## Computed mean nearest-neighbour distance and surface energy in films with (10-10) faces

For 9 films with (10-10) faces, the mean nearest-neighbour distance and surface energy were calculated with PET-OMAD-S, using UPET. The values are collected below.

```
crystal           crystal structure    film  mean nearest-neighbour distance (Å)  surface energy (J/m²)
TiNbC2(10-10)                  R-3m   3.6 Å                                 2.05                   3.06
ZrHf2C3(10-10)                P-3m1   5.7 Å                                 2.13                   3.82
MgCdSe2(10-10)               P6_3mc   3.7 Å                                 2.51                   0.34
Na3Bi(10-10)               P6_3/mmc  14.0 Å                                 3.05                   0.60
ScRuGe(10-10)                 P-62m  11.9 Å                                 2.56                   2.10
PdPtSi(10-10)                 P-62m  22.2 Å                                 2.42                   1.82
ZrAl2(10-10)               P6_3/mmc  13.7 Å                                 2.74                   1.75
TaNb3V2N6(10-10)              P-62m  13.0 Å                                 2.08                   2.76
TaNbN2(10-10)                 P-3m1   5.0 Å                                 2.10                   1.98
```

The mean nearest-neighbour distance ranges from 2.05 Å for TiNbC2(10-10) up to 3.05 Å for Na3Bi(10-10). The surface energy and the mean nearest-neighbour distance tend to run against each other. A higher surface energy usually comes with a smaller mean nearest-neighbour distance.

Compare ZrHf2C3(10-10) and TaNb3V2N6(10-10): the surface energy is 3.82 J/m² for ZrHf2C3(10-10) and 2.76 J/m² for TaNb3V2N6(10-10), while the mean nearest-neighbour distance is 2.13 Å and 2.08 Å. So here the higher surface energy goes with the larger mean nearest-neighbour distance. The same holds for ScRuGe(10-10) against PdPtSi(10-10). With 2.10 J/m², the surface energy of ScRuGe(10-10) is higher than that of PdPtSi(10-10) (1.82 J/m²), and still the mean nearest-neighbour distance of ScRuGe(10-10), 2.56 Å, is larger than that of PdPtSi(10-10), 2.42 Å.